This entry gives Fermi velocity, density and density of states near the Fermi level for 8 elemental crystals. The values come from optB88-vdW calculations in Quantum ESPRESSO.

```
crystal  structure  mean Fermi velocity (×10⁵ m/s)  density (g/cm³)  DOS within 0.2 eV of the Fermi level (states/eV per atom)
Pd        P6_3/mmc                             2.2             11.5                                                        2.3
Rh             fcc                             5.9             12.1                                                        1.4
Ir             fcc                             7.5             21.9                                                        1.0
Re             hcp                             5.5             20.7                                                        0.9
Al        P6_3/mmc                            12.5              2.6                                                        0.4
Au             fcc                            13.5             18.2                                                        0.3
Ag        P6_3/mmc                            13.5             10.2                                                        0.3
Ag             fcc                            14.1             10.1                                                        0.3
```

A higher Fermi velocity mostly goes with a lower density of states near the Fermi level in this table. Rh goes against this: its Fermi velocity is higher than that of Re (5.9 ×10⁵ m/s against 5.5 ×10⁵ m/s), yet its density of states near the Fermi level is higher (1.4 states/eV per atom against 0.9 states/eV per atom). The highest Fermi velocity is that of Ag (fcc), at 14.1 ×10⁵ m/s. The lowest Fermi velocity is that of Pd, at 2.2 ×10⁵ m/s.